# Results for single layers: electron affinity and band gap

Each of the 7 single layers in the table has its electron affinity and band gap listed, as calculated with r2SCAN in VASP 6.6.1. Structural relaxation was done beforehand, with PBE.

| crystal | electron affinity (eV) | band gap (eV) |
|---|---|---|
| Mg2Br3Cl | 2.07 | 5.707 |
| Si2AsP | 3.82 | 2.077 |
| WMoTe4 | 3.76 | 1.164 |
| LaBiSe2O | 4.35 | 1.145 |
| Hf2Se3S | 4.96 | 1.068 |
| InBiTe2Se | 4.95 | 0.655 |
| HfTiSe3S | 5.44 | 0.244 |

In most pairs, the crystal with the larger electron affinity has the smaller band gap. The tendency does not hold for Si2AsP and WMoTe4. The electron affinity of Si2AsP is larger, at 3.82 eV against 3.76 eV, but its band gap is larger: 2.077 eV against 1.164 eV. For the band gap, the two ends of the table are HfTiSe3S at 0.244 eV and Mg2Br3Cl at 5.707 eV. For the 4 crystals that contain selenium, the mean band gap is 0.778 eV. For all other crystals it is 2.983 eV.